**Computed longitudinal speed of sound, shear modulus and Debye temperature across crystals that contain germanium**

Below are 7 crystals that contain germanium with their longitudinal speed of sound, shear modulus and Debye temperature, as calculated using UPET with PET-OMAD-S. The mean atomic mass is not a calculated result. It follows directly from the formula.

```json
[
  {"crystal": "MgGeSe3", "structure": "R-3", "longitudinal speed of sound (km/s)": 4.247, "shear modulus (GPa)": 21.99, "elastic Debye temperature (K)": 249.49, "mean atomic mass (u)": 66.77},
  {"crystal": "Si3Ge3Pb2", "structure": "Cm", "longitudinal speed of sound (km/s)": 3.986, "shear modulus (GPa)": 27.92, "elastic Debye temperature (K)": 246.55, "mean atomic mass (u)": 89.57},
  {"crystal": "ZrSi2Ge3", "structure": "Cm", "longitudinal speed of sound (km/s)": 4.759, "shear modulus (GPa)": 29.49, "elastic Debye temperature (K)": 297.04, "mean atomic mass (u)": 60.88},
  {"crystal": "Si3Ge4Sn", "structure": "P-43m", "longitudinal speed of sound (km/s)": 5.011, "shear modulus (GPa)": 33.80, "elastic Debye temperature (K)": 321.21, "mean atomic mass (u)": 61.69},
  {"crystal": "CaMgGe2O6", "structure": "R-3", "longitudinal speed of sound (km/s)": 6.932, "shear modulus (GPa)": 65.56, "elastic Debye temperature (K)": 570.69, "mean atomic mass (u)": 30.56},
  {"crystal": "NbWSi2Ge2", "structure": "Cm", "longitudinal speed of sound (km/s)": 6.174, "shear modulus (GPa)": 128.98, "elastic Debye temperature (K)": 507.56, "mean atomic mass (u)": 79.70},
  {"crystal": "WMoSi2Ge2", "structure": "Cmmm", "longitudinal speed of sound (km/s)": 6.441, "shear modulus (GPa)": 147.95, "elastic Debye temperature (K)": 538.25, "mean atomic mass (u)": 80.20}
]
```

Where Debye temperature is higher, shear modulus is usually higher too. One exception: MgGeSe3 has the higher Debye temperature (249.49 K against 246.55 K for Si3Ge3Pb2), yet its shear modulus (21.99 GPa) is lower than that of Si3Ge3Pb2 (27.92 GPa). Of all entries, WMoSi2Ge2 has the highest shear modulus at 147.95 GPa, while MgGeSe3 has the lowest at 21.99 GPa.